### Net spin moment per atom, formation energy and volume per atom in crystals of space group F-43m that contain nickel from calculations

This table lists the net spin moment per atom, formation energy and volume per atom of 12 crystals of space group F-43m that contain nickel. The values were calculated with PBEsol in VASP 6.6.1. The mean atomic mass follows from the formula alone. No calculation was needed for it.

| crystal | net moment per atom (μB) | formation energy (eV/atom) | volume per atom (Å³) | mean atomic mass (u) |
|---|---|---|---|---|
| BaSrNiMoO6 | 0.20 | −2.324 | 12.32 | 47.56 |
| ZnIn4NiO8 | 0.14 | −1.419 | 12.66 | 50.81 |
| ZnCdNi4O8 | 0.28 | −0.969 | 10.25 | 38.61 |
| GdMgNi4 | 1.13 | −0.385 | 13.80 | 69.39 |
| MnGaNiPt | 1.02 | −0.368 | 13.17 | 94.61 |
| ZrNi5 | 0.05 | −0.341 | 12.02 | 64.11 |
| MnAlFeNi | 1.00 | −0.279 | 11.34 | 49.11 |
| MnNiRuGe | 1.05 | −0.171 | 12.56 | 71.83 |
| TiCoNiRu | 0.66 | −0.160 | 12.45 | 66.64 |
| CoNiCuSn | 0.10 | 0.030 | 12.80 | 74.97 |
| MnNiAuGe | 1.01 | 0.046 | 14.13 | 95.81 |
| Ni2CuAg | 0.10 | 0.227 | 12.21 | 72.20 |

Among these crystals, the volume per atom is largest for MnNiAuGe, with 14.13 Å³. It is smallest for ZnCdNi4O8, with 10.25 Å³. When the volume per atom is larger, the mean atomic mass is usually higher too. Comparing ZnIn4NiO8 and Ni2CuAg shows an exception. The volume per atom is larger for ZnIn4NiO8 (12.66 Å³) than for Ni2CuAg (12.21 Å³). The mean atomic mass, however, is lower for ZnIn4NiO8 (50.81 u) than for Ni2CuAg (72.20 u). A mean volume per atom of 11.74 Å³ is found for the 3 crystals that contain oxygen. The remaining crystals give a mean of 12.72 Å³. BaSrNiMoO6 has a volume per atom of 12.32 Å³, and Ni2CuAg has 12.21 Å³. These are nearly the same. Their values of mean atomic mass, 47.56 u and 72.20 u, are clearly different.